# Computed work function and density of states near the Fermi level for films with (010) faces

The following table contains calculated values of the work function and density of states near the Fermi level for 7 films with (010) faces. The calculations were performed in GPAW 26.7.0 with LDA. Prior to these calculations, all structures were relaxed with PBE.

| crystal | crystal structure | film | work function (eV) | DOS within 0.2 eV of the Fermi level (states/eV per atom) |
|---|---|---|---|---|
| MoSi2C3(010) | Imm2 | 14.5 Å | 5.5 | 0.4 |
| TiNbRe2(010) | – | 9 Å, Nb at the surface | 5.1 | 0.8 |
| TaNi4Si2Ge(010) | – | 12 Å, Ta at the surface | 4.7 | 0.6 |
| GaAlSb2(010) | Cm | 5.6 Å | 4.5 | 0.4 |
| TiAl4W(010) | Amm2 | 9.6 Å | 4.5 | 0.7 |
| Ta2NbC3(010) | Immm | 9.0 Å | 4.0 | 0.4 |
| TiSi(010) | Cmmm | 12.5 Å | 3.8 | 0.7 |

The largest work function in the table belongs to MoSi2C3(010) (5.5 eV). The smallest belongs to TiSi(010) (3.8 eV). The values of work function do not follow those of density of states near the Fermi level in any recognizable pattern here.